This section reports calculated values of the elastic constant C44 and c-axis phonon-limited resistivity at 300 K for 12 crystals that contain molybdenum. All calculations were carried out in the unnamed plane-wave code at the PBEsol level.

| crystal | structure | C44 (GPa) | c-axis phonon-limited resistivity at 300 K (μΩ cm) |
|---|---|---|---|
| Nb4MoCN4 | P3m1 | 200.70 | 1558.76 |
| HfMo2SiC4 | P3m1 | 46.39 | 358.21 |
| TiAl2Mo3C2 | P3m1 | 147.01 | 194.80 |
| TiMoN2 | P6_3/mmc | 239.62 | 138.85 |
| Zr3MoN4 | P-6m2 | 96.36 | 92.54 |
| NbMoSiC | P3m1 | 163.85 | 73.50 |
| NbCu6Mo | P4/mmm | 119.93 | 34.00 |
| TaVMoP3 | P3m1 | 202.26 | 27.08 |
| TiTaMo | P3m1 | 84.65 | 19.79 |
| W5Mo3 | R32 | 166.92 | 16.67 |
| V3Mo2 | R-3m | 99.78 | 11.46 |
| Mo2AsP | P-6m2 | 173.90 | 9.68 |

- The elastic constant C44 ranges from 46.39 GPa for HfMo2SiC4 to 239.62 GPa for TiMoN2.
- The elastic constant C44 and the c-axis phonon-limited resistivity at 300 K do not appear to be related in any systematic way for these crystals.
- A similar elastic constant C44 does not imply a similar c-axis phonon-limited resistivity at 300 K. For Nb4MoCN4 and TaVMoP3, the elastic constant C44 is 200.70 GPa and 202.26 GPa, respectively, while the c-axis phonon-limited resistivity at 300 K is 1558.76 μΩ cm and 27.08 μΩ cm.